This table collects calculated densities of states near the Fermi level for 11 crystals that contain aluminium, obtained with PBE in PySCF. The structures were not relaxed with the method used here but with PBEsol. The mean atomic mass follows from the chemical formula alone.

| crystal | mean atomic mass (u) | DOS within 0.2 eV of the Fermi level (states/eV per atom) |
|---|---|---|
| Al3Cu (Cu3Au type) | 36.12 | 0.35 |
| Al3Cu2 (P-3m1) | 41.61 | 0.25 |
| AlInB2Sb4 (Cm) | 81.31 | 0.12 |
| Lu3AlN (Pm-3m) | 113.18 | 0.37 |
| AlInSbP (R3m) | 73.63 | 0.08 |
| Al2Au (antifluorite) | 83.64 | 0.29 |
| Ta6AlPt (Pm-3) | 163.47 | 1.15 |
| Hf4AlGaC2 (P-6m2) | 104.34 | 0.29 |
| La2AlFeO6 (P4/mmm) | 45.66 | 0.26 |
| AlSb3P4 (P-4m2) | 64.52 | 0.34 |
| Al6Ag (R-3) | 38.54 | 0.35 |

The mean atomic mass and the density of states near the Fermi level appear unrelated across these crystals. Ta6AlPt has the highest density of states near the Fermi level in the set, 1.15 states/eV per atom, while AlInSbP has the lowest density of states near the Fermi level, 0.08 states/eV per atom.